Elastic constant C33, density and shear modulus of crystals that contain barium

Listed: elastic constant C33, density and shear modulus of 13 crystals that contain barium, computed with rigid-ion Morse in LAMMPS 22 Jul 2025.

```
crystal               C33 (GPa)  density (g/cm³)  shear modulus (GPa)
Ba2ZrGeO6 (P4/mmm)       339.63            6.590                  107
Ba3Zr2TiO9 (P4/mmm)      328.80            6.144                  102
Ba4Zr3SnO12 (P4/mmm)     343.38            6.444                  102
Ba3Zr2SnO9 (P-3m1)       286.69            6.533                   99
BaSrZrSnO6 (P4/mmm)      326.33            6.213                   97
Ba2CaSn3O9 (P4/mmm)      278.97            6.598                   90
Ba2SrZrTi2O9 (P-3m1)     318.08            5.814                   90
Ba2CaTi3O9 (P4/mmm)      237.21            5.398                   89
Ba3Ti2SnO9 (P-3m1)       317.93            6.458                   88
BaFe2SnO6 (R3)           227.93            6.306                   68
Ba2SnO4 (I4/mmm)         181.92            6.631                   49
Ba3SnO5 (I4/mcm)          96.23            6.028                   31
BaO (NiAs type)          129.85            6.095                   27
```

No clear relation between the density and the shear modulus is seen in this table. For Ba3Zr2TiO9 and BaO, the density is nearly identical (6.144 g/cm³, 6.095 g/cm³), while the shear modulus is clearly different (102 GPa, 27 GPa).